Listed below are 12 films that contain selenium, each with its electron affinity, band gap and ionisation energy, all calculated with r2SCAN+rVV10 as implemented in VASP 6.6.1. The crystal structures had been relaxed beforehand with PBEsol.

```
crystal,crystal structure,film,electron affinity (eV),band gap (eV),ionisation energy (eV)
Rb2Se(111),antifluorite,13.8 Å,1.06,2.14,3.20
Be3Te2Se(110),–,"12 Å, Se at the surface",3.41,2.02,5.43
Pb4Se3S(110),P4/mmm,6.0 Å,2.85,1.64,4.49
SnSe2(110),I-42d,10.2 Å,4.76,1.42,6.18
PbSe(110),rock salt,8.6 Å,3.52,1.31,4.83
Bi2Se3(100),Pnma,17.5 Å,4.28,1.20,5.49
SnPb4Se5(100),I4/mmm,8.6 Å,3.62,0.97,4.59
GeSnTeSe(11-20),R3m,4.2 Å,3.88,0.95,4.83
Ge3TeSeS(010),Cm,5.9 Å,4.22,0.65,4.87
Ge2SnSe2S(11-20),P3m1,5.9 Å,4.11,0.54,4.66
Pb4TeSe2S(100),I4/mmm,15.4 Å,3.80,0.54,4.34
TaSeN(001),P2_1/c,5.6 Å,5.34,0.53,5.86
```

At the extremes of the table are Rb2Se(111), whose band gap of 2.14 eV is the largest band gap listed, and TaSeN(001), whose band gap of 0.53 eV is the smallest band gap. The table shows a broad inverse tendency: where the band gap is larger, the electron affinity is usually smaller. SnSe2(110) departs from this tendency. Its band gap is larger than that of Pb4TeSe2S(100) (1.42 eV against 0.54 eV), yet its electron affinity is larger (4.76 eV against 3.80 eV). Separating out the 3 crystals that contain germanium gives a mean band gap of 0.71 eV for this group and 1.31 eV for the others.